### Crystals of space group Cm that contain nitrogen: lattice parameter c and minimum direct gap

The lattice parameter c and minimum direct gap given here for 7 crystals of space group Cm that contain nitrogen were calculated, with optB88-vdW as the method and SIESTA as the code. The column with the mean atomic mass needs no calculation, since the formula fixes it.

```
crystal    mean atomic mass (u)   c (Å)  minimum direct gap (eV)
Al4PN3                     22.6  5.7685                      0.5
Ga3AlN4                    36.5  5.5456                      2.2
Mg2ZrGeN4                  33.6  5.5448                      0.2
Y3AlN4                     43.7  6.7134                      1.8
AlIn3N4                    53.4  6.0333                      0.3
YScIn2N4                   52.4  5.7558                      1.0
ZrGePb2N4                  79.3  5.5229                      2.0
```

The largest lattice parameter c belongs to Y3AlN4, at 6.7134 Å. The smallest belongs to ZrGePb2N4, at 5.5229 Å. We see no clear connection between the lattice parameter c and the minimum direct gap among these crystals. If we take only the 4 crystals that contain aluminium, the mean lattice parameter c is 6.0152 Å, compared with 5.6078 Å for the remaining ones. The lattice parameter c barely separates Ga3AlN4 and Mg2ZrGeN4, at 5.5456 Å and 5.5448 Å. The minimum direct gap does: 2.2 eV against 0.2 eV. Whether all of these crystals can be made is not something these calculations answer. Some of them exist only on paper.